For 6 cobalt-doped crystals I calculated the maximum atomic spin moment and density of states near the Fermi level with r2SCAN+rVV10, using the unnamed code. The results are in the table. Before these runs, the structures had already been relaxed with r2SCAN.

```
crystal   crystal structure                      defect  max. spin moment of an atom (μB)  DOS within 0.4 eV of the Fermi level (states/eV per atom)
MnPt8                I4/mmm  Co-doped, cell of 27 atoms                             4.098                                                      0.956
AlFe3                 Fm-3m  Co-doped, cell of 32 atoms                             2.703                                                      0.753
Fe6Si                  R-3m  Co-doped, cell of 28 atoms                             2.736                                                      0.577
FeGe2                I4/mcm  Co-doped, cell of 24 atoms                             1.990                                                      0.429
AlCu3Pt4             I4/mmm  Co-doped, cell of 32 atoms                             2.004                                                      0.405
Ag3Pt            Cu3Au type  Co-doped, cell of 32 atoms                             2.043                                                      0.283
```

Of all the crystals in the table, Co-doped MnPt8 came out with the largest maximum atomic spin moment, 4.098 μB, while Co-doped FeGe2 came out with the smallest maximum atomic spin moment, 1.990 μB. Crystals with a higher density of states near the Fermi level mostly had a larger maximum atomic spin moment as well. One exception was Co-doped FeGe2: its density of states near the Fermi level was higher than that of Co-doped Ag3Pt (0.429 states/eV per atom against 0.283 states/eV per atom), yet its maximum atomic spin moment was smaller (1.990 μB against 2.043 μB).